We ran LDA calculations in VASP for 9 crystals that contain antimony. The table shows the resulting maximum atomic spin moment and density of states near the Fermi level. The geometries come from an earlier relaxation with PBEsol. Mean atomic masses were not calculated. They were taken from the formulas.

```
crystal,structure,max. spin moment of an atom (μB),DOS within 0.2 eV of the Fermi level (states/eV per atom),mean atomic mass (u)
MnAuSb,P4/nmm,3.2,0.6,124.6
BaCrSb2,I4/mmm,2.9,0.8,108.2
BaVSb2,I4/mmm,0.9,0.8,107.9
CsFeSb,P4/nmm,1.9,1.3,103.5
BaMn2Sb2,I4/mmm,3.1,1.1,98.1
Cr2SbTe,P-6m2,2.8,0.7,88.3
MnCrSb2,Pnnm,2.6,0.7,87.6
BaTi2Sb2S,P4/mmm,0.0,1.1,84.8
VSn2SbO6,Pmm2,0.6,0.3,50.6
```

Crystals with a larger maximum atomic spin moment mostly have a higher mean atomic mass as well. Cr2SbTe breaks the pattern when set beside BaVSb2. Its maximum atomic spin moment is larger (2.8 μB against 0.9 μB). Its mean atomic mass, however, is lower (88.3 u against 107.9 u). Of all entries, MnAuSb has the largest maximum atomic spin moment, 3.2 μB. BaTi2Sb2S has the smallest one, 0.0 μB. The 3 crystals that contain manganese have a mean maximum atomic spin moment of 3.0 μB. The others average 1.5 μB.